Crystals that contain tin: densities of states near the Fermi level

The following table gathers calculated densities of states near the Fermi level for 12 crystals that contain tin. The calculations were performed in FLEUR MaX-R8.1 at the WC level. The calculations start from structures that had been relaxed with PBEsol. The column giving the mean atomic mass is derived from the formula, not from the calculations.

```
crystal,DOS within 0.2 eV of the Fermi level (states/eV per atom),mean atomic mass (u)
Mg2CuSn (F-43m),0.426,57.72
Nb2SnPbO6 (P4/mmm),0.411,60.77
Ti3Sn (P6_3/mmc),1.030,65.58
SiSn (P3m1),0.183,73.40
HfNi4Sn (F-43m),0.833,88.66
Cu3Ag3Sn2 (P-6m2),0.263,93.96
ScPd2Sn (Heusler),0.485,94.13
HfSnSe4 (Cmmm),0.187,102.18
Ni2CuAuSn4 (P2/m),0.440,106.59
ScPtSn2 (P4/mmm),0.486,119.36
Hf2SnC (P6_3/mmc),0.373,121.93
MnHg2Sn2 (Fmmm),0.370,138.71
```

As far as these crystals are concerned, the density of states near the Fermi level and the mean atomic mass seem to vary independently. The density of states near the Fermi level ranges from 0.183 states/eV per atom for SiSn to 1.030 states/eV per atom for Ti3Sn.